For this exercise, 17 crystals that contain oxygen were calculated with PBEsol+U in the unnamed code, and the table gives their minimum optical phonon frequency and maximum zone-centre phonon frequency without LO shift. Unlike the other columns, the mean atomic mass comes straight from the formula and not from the calculations.

| crystal | structure | mean atomic mass (u) | min. optical phonon at Γ (cm⁻¹) | max. phonon at Γ, no LO shift (cm⁻¹) |
|---|---|---|---|---|
| Mg3Zn2CdO6 | P31m | 34.34 | 111.52 | 548.91 |
| MgAlInO4 | R3m | 32.87 | 117.60 | 701.33 |
| CuScO2 | P6_3/mmc | 35.12 | 45.75 | 732.08 |
| MgZnO2 | R-3m | 30.42 | 166.90 | 536.51 |
| SnO2 | rutile | 50.24 | 103.47 | 732.98 |
| HfO2 | P4_2/mnm | 70.16 | 92.08 | 787.28 |
| AlInCdO4 | R3m | 45.46 | 68.67 | 667.44 |
| Sr2HfGeO6 | Fm-3m | 52.24 | −103.16 | 836.20 |
| SnO2 | P4_2/mnm | 50.24 | 103.40 | 733.18 |
| ZnAlInO4 | R3m | 38.74 | 94.45 | 676.96 |
| GeO2 | P4_2/mnm | 34.88 | 148.58 | 816.98 |
| ScAuO2 | P6_3/mmc | 68.48 | 46.61 | 689.89 |
| SiO2 | rutile | 20.03 | 215.88 | 924.51 |
| SiO2 | P4_2/mnm | 20.03 | 215.87 | 924.61 |
| TiO2 | P4_2/mnm | 26.62 | 139.42 | 792.39 |
| SnSiO4 | F-43m | 35.13 | −120.50 | 1079.96 |
| TiSiO4 | Cmmm | 23.32 | 161.85 | 850.44 |

Here the mean atomic mass and the minimum optical phonon frequency tend to move in opposite directions. A case that runs against it is HfO2, whose mean atomic mass of 70.16 u exceeds the 35.13 u of SnSiO4, while its minimum optical phonon frequency of 92.08 cm⁻¹ is higher than the value for SnSiO4, −120.50 cm⁻¹.

The highest minimum optical phonon frequency in the table is that of SiO2 (rutile), at 215.88 cm⁻¹. At the other end stands SnSiO4, with −120.50 cm⁻¹. When one element is replaced by the one below it in the periodic table, the minimum optical phonon frequency goes down each time (SiO2 (P4_2/mnm) 215.87 cm⁻¹, GeO2 148.58 cm⁻¹, SnO2 (P4_2/mnm) 103.40 cm⁻¹). An almost equal mean atomic mass does not guarantee a similar minimum optical phonon frequency. CuScO2 and SnSiO4 have mean atomic masses of 35.12 u and 35.13 u, yet minimum optical phonon frequencies of 45.75 cm⁻¹ and −120.50 cm⁻¹. The table reports imaginary phonon frequencies as negative numbers. When such a negative frequency appears, we conclude that the structure, as set up here, is not stable.